The table below lists the elastic constant C44, Young's modulus and Poisson's ratio of 10 crystals of two elements, all calculated with Tersoff in LAMMPS 22 Jul 2025.

| crystal | structure | C44 (GPa) | Young's modulus (GPa) | Poisson's ratio |
|---|---|---|---|---|
| SiC | I-4m2 | 179.7 | 335.3 | 0.2220 |
| SiC | P6_3mc | 159.7 | 430.4 | 0.1802 |
| SiC | R3m | 159.7 | 429.9 | 0.1806 |
| Si9Ge | I-4 | 69.1 | 133.5 | 0.2667 |
| SiGe | wurtzite | 51.3 | 140.1 | 0.2296 |
| SiGe | P-3m1 | 49.7 | 137.1 | 0.2317 |
| SiGe | P-6m2 | 49.7 | 137.1 | 0.2348 |
| ZnO | wurtzite | 43.4 | 128.5 | 0.3531 |
| GaAs | zinc blende | 39.2 | 98.6 | 0.2765 |
| GaAs | wurtzite | 38.3 | 99.9 | 0.2736 |

Looking down the elastic constant C44 column, the largest value belongs to SiC (I-4m2) (179.7 GPa) and the smallest to GaAs (wurtzite) (38.3 GPa). As a rule of thumb, the elastic constant C44 tends to be higher where the Young's modulus is higher. There are exceptions. Not all crystals follow this pattern. The Young's modulus is higher for SiC (P6_3mc) (430.4 GPa) than for SiC (I-4m2) (335.3 GPa), whereas the elastic constant C44 of SiC (P6_3mc) (159.7 GPa) is lower than that of SiC (I-4m2) (179.7 GPa). If we split the table, the 3 crystals that contain carbon come to a mean elastic constant C44 of 166.4 GPa, against 48.7 GPa for all others.